Density, mean nearest-neighbour distance and density of states near the Fermi level results for crystals that contain lutetium

For 20 crystals that contain lutetium, the density, mean nearest-neighbour distance and density of states near the Fermi level were calculated at the PBEsol level in the unnamed plane-wave code. The results are tabulated below.

\begin{tabular}{lrrr}
\hline
crystal & density (g/cm³) & mean nearest-neighbour distance (Å) & DOS within 0.2 eV of the Fermi level (states/eV per atom) \\
\hline
LuS2 (P4/nmm) & 7.35 & 2.7173 & 0.139 \\
LuNiBC (P4/nmm) & 9.57 & 1.8425 & 0.196 \\
Lu3Sb2S (P-3m1) & 9.21 & 2.8565 & 0.261 \\
LuNiC2 (Amm2) & 9.57 & 1.8004 & 0.269 \\
LuYAl4C4 (P4/m) & 4.75 & 2.0720 & 0.287 \\
LuAl3 (Cu3Au type) & 5.97 & 2.9303 & 0.317 \\
LuGe2 (Cmmm) & 9.21 & 2.7497 & 0.335 \\
Lu2NiSiS6 (P4/mmm) & 5.90 & 2.3687 & 0.386 \\
Lu2AlSi2 (Immm) & 7.77 & 2.6181 & 0.455 \\
LuNi2B2C (I4/mmm) & 8.80 & 1.8327 & 0.477 \\
LuCo3B2 (P6/mmm) & 10.05 & 2.1815 & 0.514 \\
LuVO3 (cubic perovskite) & 8.61 & 2.0318 & 0.519 \\
LaLuTi2O6 (I-42m) & 7.34 & 2.0619 & 0.568 \\
LuNi2 (cubic Laves) & 11.49 & 2.6042 & 0.622 \\
Lu2C (R-3m) & 10.05 & 2.3790 & 0.763 \\
LuMnCo (Imma) & 11.29 & 2.5279 & 0.965 \\
LuVCd (I4mm) & 9.10 & 2.9381 & 1.004 \\
LuCoRh (Imma) & 12.20 & 2.6222 & 1.067 \\
LuCo2 (cubic Laves) & 11.60 & 2.5979 & 1.198 \\
LuZr (Cm) & 8.98 & 3.1547 & 1.208 \\
\hline
\end{tabular}

The mean nearest-neighbour distance was largest for LuZr (3.1547 Å) and smallest for LuNiC2 (1.8004 Å). No clear relation between the mean nearest-neighbour distance and the density of states near the Fermi level was found in this table. Similar mean nearest-neighbour distance did not mean similar density of states near the Fermi level here: Lu2AlSi2 and LuCoRh had 2.6181 Å and 2.6222 Å, but 0.455 states/eV per atom and 1.067 states/eV per atom.